**Table of minimum direct gap and volume per atom for crystals that contain tellurium**

The table below covers 13 crystals that contain tellurium. For each one it gives the minimum direct gap and volume per atom as I computed them with PBEsol in GPAW 26.7.0.

| crystal | structure | minimum direct gap (eV) | volume per atom (Å³) |
|---|---|---|---|
| PbTeO3 | P2_1/m | 2.2 | 17.025 |
| Cs2Te | Pnma | 1.8 | 50.235 |
| MgZnTe2 | Pmn2_1 | 1.7 | 30.489 |
| NbCu3Te4 | P-43m | 1.4 | 25.036 |
| K5AgTe3 | P-62m | 1.2 | 41.966 |
| GeTe | wurtzite | 0.7 | 32.584 |
| PbTe | rock salt | 0.6 | 33.214 |
| KSc2AgTe4 | P2/m | 0.4 | 28.180 |
| Cd4TeSe3 | Pmm2 | 0.3 | 29.376 |
| Pb4TeSeS2 | C2/m | 0.3 | 28.016 |
| AlAuTe2 | I-42d | 0.3 | 29.484 |
| InTlTeSe | Ima2 | 0.3 | 29.208 |
| GaAgTeSe | Cc | 0.2 | 27.007 |

For these entries the volume per atom and the minimum direct gap look unrelated, at least without a clear trend one way or the other. I get the largest volume per atom for Cs2Te, 50.235 Å³, and the smallest volume per atom for PbTeO3, 17.025 Å³.